Table of volume per atom, minimum optical phonon frequency, formation energy and maximum zone-centre phonon frequency without LO shift for crystals that contain boron

Below are calculated volume per atom, minimum optical phonon frequency, formation energy and maximum zone-centre phonon frequency without LO shift for 15 crystals that contain boron. Method: PET-MAD-S 1.6+D3(BJ), program: UPET.

| crystal | structure | volume per atom (Å³) | min. optical phonon at Γ (cm⁻¹) | formation energy (eV/atom) | max. phonon at Γ, no LO shift (cm⁻¹) |
|---|---|---|---|---|---|
| Al3GaB2N6 | P1 | 8.728 | 235.62 | -1.2731 | 921.2 |
| Sc2GaB3N6 | Cm | 10.031 | -101.25 | -1.0011 | 1232.1 |
| Sc2GaInB2N6 | C2 | 10.947 | -38.89 | -0.8594 | 1707.8 |
| B4PN3 | R-3m | 11.438 | 50.32 | -0.8408 | 1251.4 |
| AlGa2B3N6 | Amm2 | 11.790 | -144.32 | -0.6668 | 1489.8 |
| AlB2PN2 | Cm | 13.106 | 183.56 | -0.6376 | 1404.4 |
| B2PN | P-4m2 | 8.526 | 278.78 | -0.4858 | 1006.4 |
| Al2B4PN5 | Amm2 | 12.713 | -183.67 | -0.4238 | 1689.1 |
| GaB7P4N4 | Pmm2 | 12.659 | -98.00 | -0.4034 | 1305.0 |
| InB7P4N4 | Pmm2 | 12.771 | -46.83 | -0.3725 | 1266.2 |
| Al2B4AsN5 | Amm2 | 13.052 | -172.16 | -0.3587 | 1673.8 |
| Al2B4SbN5 | Amm2 | 13.271 | -217.47 | -0.1866 | 1650.3 |
| GaB5Sb3N3 | C2 | 18.152 | -80.90 | 0.1498 | 1334.7 |
| InB5Sb3N3 | C2 | 18.508 | -64.41 | 0.1875 | 1429.0 |
| AlB5Sb6 | Amm2 | 23.886 | -157.35 | 0.8417 | 802.2 |

The highest formation energy belongs to AlB5Sb6 (0.8417 eV/atom), the lowest to Al3GaB2N6 (-1.2731 eV/atom). There is a rough trend. A larger volume per atom usually comes with a higher formation energy.

Compare Sc2GaInB2N6 and B2PN: Sc2GaInB2N6 has a volume per atom of 10.947 Å³ and B2PN one of 8.526 Å³, so Sc2GaInB2N6 has the larger volume per atom. Its formation energy is lower, though: -0.8594 eV/atom for Sc2GaInB2N6, -0.4858 eV/atom for B2PN. With only one element changing down its group, the formation energy goes up step by step: Al2B4PN5 -0.4238 eV/atom, Al2B4AsN5 -0.3587 eV/atom, Al2B4SbN5 -0.1866 eV/atom. For the 4 crystals that contain antimony, the formation energy averages 0.2481 eV/atom. The others average -0.6657 eV/atom. A negative number in the phonon table marks an imaginary frequency. That means the structure is not stable in this form.